Computed values of mean nearest-neighbour distance, effective electron mass and effective hole mass for crystals that contain copper

The following table contains mean nearest-neighbour distance, effective electron mass and effective hole mass for 9 crystals that contain copper. The values were calculated with the unnamed code at the HISS level.

```
crystal        structure  mean nearest-neighbour distance (Å)  electron mass (mₑ)  hole mass (mₑ)
CdCuAgGeTe4          I-4                               2.6442                 0.1            0.21
ZnInCuSe3             Cm                               2.4581                 0.1            0.34
Ga2CuAgTe2SeS         P1                               2.4320                 0.2            0.29
MgCuAgSiSe4          I-4                               2.3821                 0.2            0.46
Cu2HgSiSe4         I-42m                               2.3671                 0.1            0.31
MgCu2SiSe4         I-42m                               2.3550                 0.2            0.46
Cu2HgSiSe2S2        Fmm2                               2.2730                 0.2            0.47
Cu3P           ReO3 type                               2.1978                 0.3            0.68
InCuO2              R-3m                               1.9166                 0.5            2.28
```

Crystals with a larger mean nearest-neighbour distance tend to have a smaller effective hole mass. An exception is formed by ZnInCuSe3 and Ga2CuAgTe2SeS: the mean nearest-neighbour distance of ZnInCuSe3 (2.4581 Å) is larger than that of Ga2CuAgTe2SeS (2.4320 Å), yet its effective hole mass (0.34 mₑ) is larger than that of Ga2CuAgTe2SeS (0.29 mₑ). Among the crystals listed, CdCuAgGeTe4 has the largest mean nearest-neighbour distance, at 2.6442 Å, and InCuO2 the smallest, at 1.9166 Å.